Table of minimum direct gap and ionisation energy for films with (001) faces

We consider 9 films with (001) faces. Their minimum direct gap and ionisation energy were calculated with VASP 6.6.1 at the rSCAN level and are listed below. All structures were first relaxed with r2SCAN, and the calculations were then performed on them.

```
crystal       crystal structure    film  minimum direct gap (eV)  ionisation energy (eV)
SrH2(001)                  Pnma   7.2 Å                    3.513                   4.741
KHgSe(001)                 C2/m  14.5 Å                    1.193                   3.499
CaCl2(001)                 Pnnm   4.1 Å                    6.219                   8.377
InCl(001)                  Cmcm  11.2 Å                    2.104                   5.268
LiScO2(001)            P4_12_12   8.2 Å                    3.886                   5.304
MgHf2O5(001)               Cmcm  15.5 Å                    4.383                   5.715
Li4HN(001)               I4_1/a   7.4 Å                    1.351                   2.543
MgO(001)              rock salt   8.4 Å                    4.218                   5.539
NaH(001)              rock salt  16.8 Å                    4.259                   4.485
```

CaCl2(001) shows the largest minimum direct gap in the table (6.219 eV), while the smallest belongs to KHgSe(001) (1.193 eV). As the ionisation energy increases, the minimum direct gap mostly increases too. InCl(001) and NaH(001) form an exception: with ionisation energy values of 5.268 eV and 4.485 eV, the minimum direct gap of InCl(001) (2.104 eV) is smaller than that of NaH(001) (4.259 eV).